Crystals that contain fluorine and their calculated minimum direct gaps

For 17 crystals that contain fluorine, the minimum direct gaps given below were calculated at the HSE06@PBE level using GPAW 26.7.0. The geometries were not optimised in these runs but taken from relaxations performed with PBEsol. Mean atomic mass is included as a quantity fixed by the formula, independent of the calculations.

| crystal | structure | mean atomic mass (u) | minimum direct gap (eV) |
|---|---|---|---|
| BaCdCl2F2 | R-3m | 60 | 5.409 |
| Na4H3F | P4/mmm | 14 | 5.879 |
| LaOF | P4/nmm | 58 | 7.240 |
| Mg2Zn2OF6 | Pmmn | 28 | 5.959 |
| NaYF4 | R-3m | 31 | 9.022 |
| Rb2NaRhF6 | Fm-3m | 41 | 4.375 |
| LiHF2 | R-3m | 11 | 10.566 |
| MgF2 | fluorite | 21 | 9.266 |
| BaZnCl2F2 | R-3m | 52 | 5.422 |
| BaCdAsF | P4/nmm | 86 | 1.650 |
| CaHF | half-Heusler | 20 | 6.688 |
| Rb2PtF6 | Fm-3m | 53 | 4.892 |
| SrZnF4 | P4/mmm | 38 | 6.517 |
| RbKZn2F6 | P4/mmm | 37 | 7.666 |
| MgF2 | P6_3/mmc | 21 | 8.039 |
| Cs2IF | P4/mbm | 103 | 4.159 |
| BaHgCl2F2 | R-3m | 74 | 4.547 |

In terms of minimum direct gap, LiHF2 (10.566 eV) and BaCdAsF (1.650 eV) mark the two ends of the range. Crystals with a larger minimum direct gap tend to have a lower mean atomic mass. The tendency does not hold for NaYF4 and Na4H3F. Although NaYF4 has a larger minimum direct gap (9.022 eV, against 5.879 eV for Na4H3F), its mean atomic mass of 31 u is higher than the 14 u of Na4H3F. Separating the table into the 4 crystals that contain barium and the rest gives mean values of minimum direct gap of 4.257 eV and 6.944 eV, respectively. In the series BaZnCl2F2 5.422 eV, BaCdCl2F2 5.409 eV, BaHgCl2F2 4.547 eV, where one element moves down its group, the minimum direct gap falls at each step.